The volume per atom, density of states near the Fermi level and density shown here for 18 crystals of space group P6_3/mmc were obtained by calculation, with r2SCAN as the method and GPAW as the program. The mean atomic mass in the table is taken from the formula rather than from the calculations.

```
crystal  mean atomic mass (u)  volume per atom (Å³)  DOS within 0.2 eV of the Fermi level (states/eV per atom)  density (g/cm³)
InAu2                  169.59                  19.2                                                        0.2           14.679
Ta3Al                  142.46                  17.6                                                        1.2           13.438
MgGaAu2                121.99                  18.2                                                        0.2           11.116
ScAuSn                 120.21                  20.8                                                        0.8            9.612
Sn                     118.71                  35.1                                                        0.0            5.608
Pd                     106.42                  15.1                                                        2.1           11.727
Zr2TeC                  80.51                  18.2                                                        0.2            7.360
InNi2                   77.40                  13.6                                                        0.6            9.449
Ga3Ge                   70.45                  18.1                                                        0.4            6.470
Ti2InN                  56.14                  14.3                                                        0.5            6.505
Ti2Ga                   55.15                  16.0                                                        1.1            5.729
NbMoN2                  54.22                  10.4                                                        0.3            8.655
Co2Si                   48.65                  10.4                                                        0.7            7.751
Ni2Si                   48.49                  10.7                                                        0.5            7.525
VP                      40.96                  13.8                                                        0.9            4.923
RuB2                    40.90                   8.9                                                        0.3            7.655
TiC                     29.94                  12.1                                                        0.1            4.115
Al                      26.98                  16.0                                                        0.4            2.801
```

The highest density in the table belongs to InAu2, at 14.679 g/cm³, and the lowest to Al, at 2.801 g/cm³. The density and the mean atomic mass tend to move together. A higher density usually comes with a higher mean atomic mass, but not in every case. The tendency does not always hold. For NbMoN2 the density is 8.655 g/cm³, for Sn it is 5.608 g/cm³. The mean atomic mass of NbMoN2 is 54.22 u, which is lower than the 118.71 u of Sn. The density of Sn is below that of NbMoN2 even though its atoms are heavier on average. This is explained entirely by the volume per atom, which is 35.1 Å³ for Sn and 10.4 Å³ for NbMoN2, since density is mean atomic mass over that volume. Averaged over the 3 crystals that contain gold, the density comes to 11.802 g/cm³. For the remaining crystals the mean is 7.314 g/cm³.